Calculated maximum atomic spin moment and gap between filled and empty levels of point defects in crystals that contain nitrogen

Below are the maximum atomic spin moment and gap between filled and empty levels of 14 point defects in crystals that contain nitrogen, all calculated in VASP 6.6.1 at the HSEsol level. Each structure was first relaxed with PBE.

| crystal | crystal structure | defect | max. spin moment of an atom (μB) | gap between filled and empty levels (eV) |
|---|---|---|---|---|
| Si3N4 | P6_3/m | Si vacancy, cell of 27 atoms | 0.78 | 0.0 |
| ScGaN2 | R-3m | Ga vacancy, +1% biaxial strain in the (0001) plane, cell of 27 atoms | 0.30 | 0.0 |
| GaAlN2 | P3m1 | Cd-doped, cell of 32 atoms | 0.23 | 0.0 |
| InN | wurtzite | Cd-doped, cell of 36 atoms | 0.23 | 0.1 |
| Ga5InN6 | P3m1 | Ga vacancy (site 2 of 5), cell of 35 atoms | 0.61 | 0.2 |
| Sn3N4 | P6_3/m | Sn vacancy, cell of 27 atoms | 0.67 | 0.6 |
| YAl2GaN4 | P3m1 | N vacancy (next to 1 Al), cell of 31 atoms | 0.18 | 0.8 |
| ZnSiN2 | R3m | Zn vacancy, cell of 27 atoms | 0.40 | 1.1 |
| LiPN2 | I-42d | N vacancy, cell of 31 atoms | 0.19 | 1.4 |
| Ti3Sn3N8 | P-6 | 6.25% C | 0.32 | 1.5 |
| Si3Ge3N8 | P-6 | C-doped, cell of 28 atoms | 0.40 | 1.9 |
| Ge3N4 | I-43d | C-doped, cell of 28 atoms | 0.41 | 2.3 |
| BN | wurtzite | Ti-doped, cell of 48 atoms | 0.84 | 2.3 |
| NaH2N | Fddd | C-doped, cell of 32 atoms | 0.40 | 3.0 |

These data show no clear trend of maximum atomic spin moment with gap between filled and empty levels.